### Minimum direct gap and effective hole mass across crystals of three elements

Here we report the minimum direct gap and effective hole mass for 9 crystals of three elements, all calculated with PBEsol using Elk 10.4.9. A prior relaxation with PBE provides the crystal structures for these calculations.

```json
[
  {"crystal": "B2PN", "structure": "P-4m2", "minimum direct gap (eV)": 0.36, "hole mass (mₑ)": 0.3},
  {"crystal": "GaInP2", "structure": "R3m", "minimum direct gap (eV)": 0.46, "hole mass (mₑ)": 0.1},
  {"crystal": "B2PN", "structure": "P3m1", "minimum direct gap (eV)": 0.89, "hole mass (mₑ)": 0.3},
  {"crystal": "Ga2CS", "structure": "P3m1", "minimum direct gap (eV)": 0.95, "hole mass (mₑ)": 0.3},
  {"crystal": "Al3As2P", "structure": "P3m1", "minimum direct gap (eV)": 1.93, "hole mass (mₑ)": 0.3},
  {"crystal": "LuNbO4", "structure": "P-4m2", "minimum direct gap (eV)": 1.94, "hole mass (mₑ)": 1.5},
  {"crystal": "ScH2F", "structure": "P4/mmm", "minimum direct gap (eV)": 2.04, "hole mass (mₑ)": 0.6},
  {"crystal": "YNbO4", "structure": "P-4m2", "minimum direct gap (eV)": 2.05, "hole mass (mₑ)": 1.4},
  {"crystal": "Li3BrCl2", "structure": "P-6m2", "minimum direct gap (eV)": 4.47, "hole mass (mₑ)": 0.8}
]
```

The data show a tendency for the minimum direct gap to follow the effective hole mass, so crystals with a larger effective hole mass mostly show a larger minimum direct gap. The tendency does not hold for LuNbO4 and Li3BrCl2. Although LuNbO4 has a larger effective hole mass (1.5 mₑ, against 0.8 mₑ for Li3BrCl2), its minimum direct gap of 1.94 eV is smaller than the 4.47 eV of Li3BrCl2. The 4 crystals that contain phosphorus have a mean effective hole mass of 0.2 mₑ. The others average 0.9 mₑ. GaInP2 shows the smallest effective hole mass (0.1 mₑ), while LuNbO4 shows the largest (1.5 mₑ).